We calculated the volume per atom, minimum direct gap and density for 11 crystals that contain gallium with r2SCAN in GPAW 26.7.0. The results are given in the table.

| crystal | structure | volume per atom (Å³) | minimum direct gap (eV) | density (g/cm³) |
|---|---|---|---|---|
| AlGaIn4As6 | Cm | 26.425 | 0.46 | 5.266 |
| GaAs | R-3m | 23.232 | 0.88 | 5.169 |
| Al5GaAs6 | Pmm2 | 22.942 | 1.80 | 3.946 |
| AlGaCu2Se4 | P-3m1 | 22.326 | 0.88 | 5.017 |
| Ga3AsP2 | P3m1 | 21.308 | 1.69 | 4.494 |
| GaP | R-3m | 20.639 | 1.57 | 4.051 |
| GaAlP2 | P-4m2 | 20.582 | 2.03 | 3.200 |
| GaAlP2 | R3m | 20.581 | 2.29 | 3.200 |
| GaInN2 | P-4m2 | 13.506 | 0.66 | 6.533 |
| GaInO3 | R32 | 11.210 | 2.51 | 6.889 |
| AlGaCu2O4 | P-3m1 | 10.526 | 2.53 | 5.675 |

When the crystals were compared by volume per atom and by minimum direct gap, a larger volume per atom was mostly matched by a smaller minimum direct gap. One exception was Al5GaAs6. Its volume per atom of 22.942 Å³ was larger than the 13.506 Å³ of GaInN2, but its minimum direct gap of 1.80 eV was larger than the 0.66 eV of GaInN2. Nearly equal volumes per atom did not mean similar minimum direct gaps: GaAs and Al5GaAs6, at 23.232 Å³ and 22.942 Å³, had minimum direct gaps of 0.88 eV and 1.80 eV. The largest volume per atom in the table belonged to AlGaIn4As6, at 26.425 Å³, while AlGaCu2O4 had the smallest volume per atom, at 10.526 Å³. Calculations of this kind did not show whether all of these crystals can be made, and some of them exist only on paper.